### Crystals of space group Pca2_1: density and mean nearest-neighbour distance

Below you'll find the density and mean nearest-neighbour distance of 10 crystals of space group Pca2_1. Everything was calculated in UPET at the PET-OMAD-S level. Just to be clear, the mean atomic mass comes from the formula, not from the calculations.

| crystal | mean atomic mass (u) | density (g/cm³) | mean nearest-neighbour distance (Å) |
|---|---|---|---|
| AlBN2 | 16 | 3.498 | 1.6598 |
| BeSiN2 | 16 | 3.184 | 1.7083 |
| LiSiNO | 16 | 2.745 | 1.7189 |
| ZnSnN2 | 53 | 6.510 | 2.0269 |
| ZrO2 | 41 | 6.084 | 2.0647 |
| PdSeS | 72 | 6.088 | 2.2746 |
| ZrS2 | 52 | 4.418 | 2.5257 |
| PdTeSe | 104 | 8.068 | 2.6134 |
| HfSe2 | 112 | 8.416 | 2.6237 |
| ZrSe2 | 83 | 6.144 | 2.6401 |

Roughly speaking, crystals with a higher mean atomic mass tend to have a larger mean nearest-neighbour distance too. ZnSnN2 and ZrO2 don't follow the trend. The mean atomic mass of ZnSnN2 is 53 u, that of ZrO2 41 u, yet ZnSnN2 has the smaller mean nearest-neighbour distance: 2.0269 Å against 2.0647 Å. With mean atomic mass at 53 u and 52 u, ZnSnN2 and ZrS2 are practically twins there, but not in mean nearest-neighbour distance, where they have 2.0269 Å and 2.5257 Å.